For 8 crystals of space group R-3m, we calculate the mean nearest-neighbour distance and density with LDA, running the calculations in SIESTA 5.4.2, and collect the results in the table below. We take the mean atomic mass straight from each formula rather than from the calculations. Because LDA usually gives slightly smaller volumes than measured, its densities run slightly too high.

\begin{tabular}{lrrr}
\hline
crystal & mean nearest-neighbour distance (Å) & density (g/cm³) & mean atomic mass (u) \\
\hline
ZrAg & 2.9317 & 8.89 & 99.5 \\
TlBiS2 & 2.8982 & 7.70 & 119.4 \\
CdPbSe2 & 2.8650 & 8.00 & 119.4 \\
RbYS2 & 2.8493 & 3.87 & 59.6 \\
AgSbSe2 & 2.7891 & 7.18 & 96.9 \\
CuW & 2.6554 & 15.15 & 123.7 \\
ScNbC2 & 2.2266 & 5.95 & 40.5 \\
AlAgO2 & 1.9462 & 6.49 & 41.7 \\
\hline
\end{tabular}

The density ranges from 3.87 g/cm³ for RbYS2 up to 15.15 g/cm³ for CuW. Crystals with a higher density mostly have a higher mean atomic mass as well. With a density of 8.89 g/cm³, ZrAg outranks TlBiS2 at 7.70 g/cm³. Its mean atomic mass, however, comes out lower: 99.5 u for ZrAg against 119.4 u for TlBiS2. TlBiS2 has the heavier atoms, yet it is the less dense of the two. The reason is that its atoms take up more room, with a volume per atom of 25.727 Å³ against 18.586 Å³ for ZrAg, and density is mean atomic mass divided by volume per atom.